Calculations with WC in SIESTA were performed for 10 crystals that contain oxygen, and the resulting effective electron mass and band gap are collected in the table below. Relaxation of the crystal structures had been carried out with PBEsol in advance. Unlike the other columns, the mean atomic mass was not calculated but derived from the formula.

\begin{tabular}{lrrr}
\hline
crystal & mean atomic mass (u) & electron mass (mₑ) & band gap (eV) \\
\hline
HfPbO3 (P4mm) & 87 & 0.31 & 2.164 \\
PbZrO3 (P4mm) & 69 & 0.32 & 2.100 \\
TiSnPb2O6 (P4mm) & 68 & 0.76 & 1.666 \\
Ba3ZrSn2O9 (P4/mmm) & 59 & 0.24 & 1.344 \\
NbIn2SbO8 (P2) & 48 & 0.36 & 2.322 \\
HfSiSn2O8 (Immm) & 48 & 0.28 & 1.878 \\
Sr2ScNbO6 (P4/mmm) & 41 & 0.42 & 0.733 \\
TiNi2O4 (spinel) & 33 & 2.58 & 0.736 \\
Sc2O3 (R-3c) & 28 & 1.61 & 4.152 \\
SiCO4 (P2\_1) & 17 & 0.82 & 6.366 \\
\hline
\end{tabular}

The largest effective electron mass in the table is found for TiNi2O4 (2.58 mₑ), the smallest for Ba3ZrSn2O9 (0.24 mₑ). As a rule, the crystals with the higher mean atomic mass are those with the smaller effective electron mass. An exception is found in TiSnPb2O6 and HfSiSn2O8: TiSnPb2O6 has the higher mean atomic mass of the two (68 u against 48 u), yet its effective electron mass is larger than that of HfSiSn2O8 (0.76 mₑ against 0.28 mₑ). A further exception is given by HfPbO3 and Ba3ZrSn2O9. The higher mean atomic mass is found for HfPbO3 (87 u against 59 u), yet its effective electron mass (0.31 mₑ) is larger than that of Ba3ZrSn2O9 (0.24 mₑ).

Whether each of these crystals can actually be made is not established by such calculations. Some are known only on paper.